### Density and volume per atom of crystals of space group P6_3/mmc that contain chlorine

Calculated values of the density and volume per atom for 13 crystals of space group P6_3/mmc that contain chlorine are collected in the table. The calculations used PET-OMat-S in UPET. The mean atomic mass is not a result of the calculations. It follows directly from the formula.

```
crystal,mean atomic mass (u),density (g/cm³),volume per atom (Å³)
MgHCl,20.25,1.67,20.2
NaCl,29.22,1.73,28.0
RbFeCl3,49.53,3.07,26.8
RbNiCl3,50.10,3.24,25.7
CsMgCl3,52.71,2.90,30.2
CsScCl3,56.84,3.05,30.9
CsTiCl3,57.43,3.30,28.9
CsNiCl3,59.59,3.57,27.7
CsCuCl3,60.56,3.60,27.9
CsZrCl3,66.10,3.56,30.9
CsPdCl3,69.14,3.82,30.1
CsInCl3,70.82,3.36,35.0
AuCl,116.21,6.02,32.1
```

At the top of the range of volume per atom is CsInCl3 with 35.0 Å³. At the bottom is MgHCl with 20.2 Å³. On the whole, the volume per atom is larger where the mean atomic mass is higher. The tendency does not hold for CsCuCl3 and CsMgCl3: CsCuCl3 has the higher mean atomic mass, 60.56 u against 52.71 u, but a smaller volume per atom, 27.9 Å³ against 30.2 Å³. Another case to look at is CsPdCl3 compared with CsScCl3. Although CsPdCl3 has the higher mean atomic mass of the two, at 69.14 u against 56.84 u, its volume per atom is smaller: 30.1 Å³ for CsPdCl3, 30.9 Å³ for CsScCl3. For the 8 crystals that contain caesium, the volume per atom averages 30.2 Å³. The other crystals average 26.6 Å³.